Crystals that contain tantalum and their calculated density of states near the Fermi level and Fermi velocity

The following table covers 9 crystals that contain tantalum. Their density of states near the Fermi level and Fermi velocity are not measured values but results of PBEsol calculations that I carried out with CP2K 2026.2. Before these calculations, I relaxed the crystal structures with PBE. The column of mean atomic masses is derived from the formulas alone.

| crystal | structure | DOS within 0.2 eV of the Fermi level (states/eV per atom) | mean atomic mass (u) | mean Fermi velocity (×10⁵ m/s) |
|---|---|---|---|---|
| Ta2C | CdI2 type | 0.2 | 124.6 | 4.2 |
| TaWMo2 | Cmm2 | 0.4 | 139.2 | 7.0 |
| ZrTaN2 | P-6m2 | 0.5 | 75.0 | 3.5 |
| TiTaSi2 | Immm | 0.5 | 71.2 | 5.5 |
| TaRe | Cmmm | 0.5 | 183.6 | 6.5 |
| TaMo | Cmmm | 0.7 | 138.4 | 6.5 |
| TaW | Cmmm | 0.8 | 182.4 | 6.3 |
| TiTaRu2 | P2/m | 0.9 | 107.7 | 4.8 |
| TiTaAl2 | P2/m | 0.9 | 70.7 | 2.9 |

Of the crystals in the table, TaWMo2 has the highest Fermi velocity (7.0 ×10⁵ m/s) and TiTaAl2 the lowest (2.9 ×10⁵ m/s). Crystals with a higher Fermi velocity mostly have a higher mean atomic mass as well. The tendency does not hold for TiTaSi2 and Ta2C. The Fermi velocity is 5.5 ×10⁵ m/s for TiTaSi2 and 4.2 ×10⁵ m/s for Ta2C, so it is higher for TiTaSi2, whereas the mean atomic mass of TiTaSi2 (71.2 u) is lower than that of Ta2C (124.6 u). The mean Fermi velocity is 4.4 ×10⁵ m/s for the 3 crystals that contain titanium and 5.7 ×10⁵ m/s for the others.